**Calculated minimum optical phonon frequency, maximum zone-centre phonon frequency without LO shift and lattice parameter a for crystals of space group I4/mcm that contain tellurium**

For 8 crystals of space group I4/mcm that contain tellurium, we calculated the minimum optical phonon frequency, maximum zone-centre phonon frequency without LO shift and lattice parameter a with PET-MAD-S 1.6, running UPET. Here is what came out.

```json
[
  {"crystal": "RbInTe2", "min. optical phonon at Γ (cm⁻¹)": 46, "max. phonon at Γ, no LO shift (cm⁻¹)": 185.0, "a (Å)": 8.924},
  {"crystal": "KInTe2", "min. optical phonon at Γ (cm⁻¹)": 50, "max. phonon at Γ, no LO shift (cm⁻¹)": 185.5, "a (Å)": 8.711},
  {"crystal": "LiGaTe2", "min. optical phonon at Γ (cm⁻¹)": -93, "max. phonon at Γ, no LO shift (cm⁻¹)": 234.9, "a (Å)": 7.978},
  {"crystal": "LiInTe2", "min. optical phonon at Γ (cm⁻¹)": -111, "max. phonon at Γ, no LO shift (cm⁻¹)": 191.6, "a (Å)": 8.138},
  {"crystal": "GaHgTe2", "min. optical phonon at Γ (cm⁻¹)": -28, "max. phonon at Γ, no LO shift (cm⁻¹)": 221.7, "a (Å)": 8.229},
  {"crystal": "ZnPbTe2", "min. optical phonon at Γ (cm⁻¹)": -55, "max. phonon at Γ, no LO shift (cm⁻¹)": 189.7, "a (Å)": 8.044},
  {"crystal": "NaInTe2", "min. optical phonon at Γ (cm⁻¹)": 48, "max. phonon at Γ, no LO shift (cm⁻¹)": 188.6, "a (Å)": 8.315},
  {"crystal": "GaInTe2", "min. optical phonon at Γ (cm⁻¹)": -32, "max. phonon at Γ, no LO shift (cm⁻¹)": 229.2, "a (Å)": 8.526}
]
```

The lattice parameter a ranges from 7.978 Å for LiGaTe2 up to 8.924 Å for RbInTe2. As a rough rule here, the larger the lattice parameter a, the higher the minimum optical phonon frequency. RbInTe2 and KInTe2 go against this. The lattice parameter a of RbInTe2 is larger (8.924 Å versus 8.711 Å), but its minimum optical phonon frequency, 46 cm⁻¹, is lower than the 50 cm⁻¹ of KInTe2. Splitting the table, we find a mean lattice parameter a of 8.523 Å for the 5 crystals that contain indium and 8.084 Å for the others. The series LiInTe2 8.138 Å, NaInTe2 8.315 Å, KInTe2 8.711 Å, RbInTe2 8.924 Å changes one element down a group, and the lattice parameter a goes up every time. Where the table gives a negative frequency, the frequency is really imaginary, so that structure is not stable in the form shown.